**The minimum direct gaps of crystals of four elements as calculated**

The minimum direct gaps shown in the table for 11 crystals of four elements are not measured but computed, using optB88-vdW as implemented in VASP. It should be kept in mind that the geometries come from a prior relaxation with r2SCAN. While the other values are calculated, the mean atomic mass simply follows from the chemical formula of each crystal.

```json
[
  {"crystal": "KLaHf2O6 (I-42m)", "minimum direct gap (eV)": 4.049, "mean atomic mass (u)": 63},
  {"crystal": "LaLuGa2O6 (I-42m)", "minimum direct gap (eV)": 3.909, "mean atomic mass (u)": 55},
  {"crystal": "K2HBrO (P2_1/m)", "minimum direct gap (eV)": 3.633, "mean atomic mass (u)": 35},
  {"crystal": "TaNb2AsO10 (Amm2)", "minimum direct gap (eV)": 3.137, "mean atomic mass (u)": 43},
  {"crystal": "HfSi3Ge2N8 (Cc)", "minimum direct gap (eV)": 3.049, "mean atomic mass (u)": 37},
  {"crystal": "ZrSi3Ge2N8 (Cc)", "minimum direct gap (eV)": 2.978, "mean atomic mass (u)": 31},
  {"crystal": "LaGa2BiO6 (I-42m)", "minimum direct gap (eV)": 2.629, "mean atomic mass (u)": 58},
  {"crystal": "Ag6AsPS6 (R3)", "minimum direct gap (eV)": 1.652, "mean atomic mass (u)": 68},
  {"crystal": "TaNb2BiO10 (Amm2)", "minimum direct gap (eV)": 1.522, "mean atomic mass (u)": 53},
  {"crystal": "AlInB2N4 (Pm)", "minimum direct gap (eV)": 0.943, "mean atomic mass (u)": 27},
  {"crystal": "SrCaCd4As4 (C2/m)", "minimum direct gap (eV)": 0.151, "mean atomic mass (u)": 88}
]
```

- The two ends of the table in minimum direct gap are KLaHf2O6, with 4.049 eV, and SrCaCd4As4, with 0.151 eV, the former having the largest minimum direct gap and the latter the smallest minimum direct gap.
- For this set of crystals, the minimum direct gap and the mean atomic mass vary largely independently of one another.
- Averaged over the 3 crystals that contain lanthanum, the minimum direct gap comes to 3.529 eV. The remaining crystals give a mean of 2.133 eV.

Calculations like these leave open whether every crystal listed here can be made. Some of them exist only on paper.